The density and volume per atom reported here for 11 crystals of space group R3 are calculated values. They were obtained with UPET, using PET-OMAD-S. The mean atomic mass is not a calculated quantity. It follows directly from the chemical formula.

```
crystal,mean atomic mass (u),density (g/cm³),volume per atom (Å³)
Sc3GaO6,30.1,4.513,11.1
TiWH2O6,33.0,6.563,8.3
AlGa5N6,38.3,5.665,11.2
BaSr2Al3Si3H3,40.1,3.490,19.1
MgZnSn2O6,42.3,6.171,11.4
LaScAlBiO6,51.6,6.591,13.0
Nb2PbO6,54.3,6.646,13.6
ZnHgSn2O6,59.9,8.088,12.3
Ta3Nb3AlPt,130.5,12.787,16.9
InAu4Sn,170.2,14.520,19.5
Hf6W6BiSb3,171.8,15.424,18.5
```

The volume per atom ranges from 8.3 Å³ for TiWH2O6 to 19.5 Å³ for InAu4Sn. Where the volume per atom is larger, the mean atomic mass is mostly higher too. This trend is not followed by BaSr2Al3Si3H3 and ZnHgSn2O6. For BaSr2Al3Si3H3, the volume per atom is 19.1 Å³ and the mean atomic mass is 40.1 u, while for ZnHgSn2O6 they are 12.3 Å³ and 59.9 u. Thus the volume per atom of BaSr2Al3Si3H3 is larger, but its mean atomic mass is lower. Calculations of this kind do not show whether all of these crystals can be made, and some of them exist only on paper.